## Computed distance to the site's neighbours, substitution energy and change in volume per atom of hafnium-doped crystals

The table below lists the distance to the site's neighbours, substitution energy and change in volume per atom of 10 hafnium-doped crystals. All values were calculated with MACE-MPA-0 in MACE 0.3.16.

```
crystal     crystal structure                      defect  mean distance to neighbours (Å)  substitution energy (eV)  change in volume (%)
V5Mo                    P-3m1  Hf-doped, cell of 36 atoms                            2.715                     1.097                   1.8
ZrTi3Si8                   Cm  Hf-doped, cell of 24 atoms                            2.742                     0.012                   1.6
WMo2C3                  P-6m2  Hf-doped, cell of 24 atoms                            2.251                    -0.025                   2.1
ZnS                    P6_3mc  Hf-doped, cell of 32 atoms                            2.424                    -0.090                   0.9
W                         bcc  Hf-doped, cell of 32 atoms                            2.792                    -0.093                   1.0
ZrWC2                    R-3m  Hf-doped, cell of 28 atoms                            2.289                    -0.237                  -0.3
YScIn2N4                 Pmmm  Hf-doped, cell of 32 atoms                            2.266                    -0.479                  -1.3
TaNbP2                     C2  Hf-doped, cell of 36 atoms                            2.557                    -0.503                   0.7
La2Zr2O7                Fd-3m  Hf-doped, cell of 44 atoms                            2.098                    -0.737                  -0.3
Cu2ZnSnSe4              I-42m  Hf-doped, cell of 40 atoms                            2.556                    -1.805                  -0.3
```

Of all the entries, Hf-doped WMo2C3 shows the largest change in volume per atom (2.1 %), while Hf-doped YScIn2N4 shows the smallest change in volume per atom (-1.3 %). A higher substitution energy is, for the most part, accompanied by a larger change in volume per atom. A counterexample is provided by Hf-doped ZrWC2 and Hf-doped TaNbP2. With a substitution energy of -0.237 eV, Hf-doped ZrWC2 exceeds the -0.503 eV of Hf-doped TaNbP2 in this respect, yet its change in volume per atom is smaller: -0.3 %, as opposed to 0.7 % for Hf-doped TaNbP2.